Density, band gap and volume per atom of crystals that contain chlorine

For 13 crystals that contain chlorine, the density, band gap and volume per atom were calculated with rev-vdW-DF2. The program used was CP2K. The table below shows the results.

```
crystal,density (g/cm³),band gap (eV),volume per atom (Å³)
HfTiN2Cl2 (P2_1/m),5.014,1.15,17.95
NbS2Cl2 (C2/m),3.482,1.30,21.74
CsSrBr2Cl (Pm),3.430,4.21,40.25
Rb2PtCl6 (Fm-3m),3.956,1.60,26.99
LiCl (zinc blende),1.709,5.83,20.59
ZrCl4 (P2/c),2.852,3.43,27.14
ScTaP2Cl2 (P2/m),4.735,0.00,20.97
K2PtCl6 (Fm-3m),3.499,1.52,25.63
Cs2PtCl6 (Fm-3m),4.168,1.75,29.82
ScTaP2Cl2 (P-6m2),5.176,0.00,19.18
K2CuBiCl6 (Fm-3m),3.328,0.77,28.11
TaAsCl (R3m),8.093,0.00,19.92
ZrHfBr3Cl3 (P-62m),4.503,0.00,28.38
```

The table shows a tendency for the band gap to decrease as the density increases. Some crystals do not fit this tendency. Compare Cs2PtCl6 and K2CuBiCl6. Cs2PtCl6 has the higher density, 4.168 g/cm³ against 3.328 g/cm³. Its band gap, however, is larger: 1.75 eV against 0.77 eV. The series K2PtCl6 1.52 eV, Rb2PtCl6 1.60 eV, Cs2PtCl6 1.75 eV differs in one element only, which moves down a group of the periodic table. Along the series the band gap increases at every step. Split the table in two groups. The 3 crystals that contain tantalum have a mean band gap of 0.00 eV, and all others have a mean of 2.16 eV.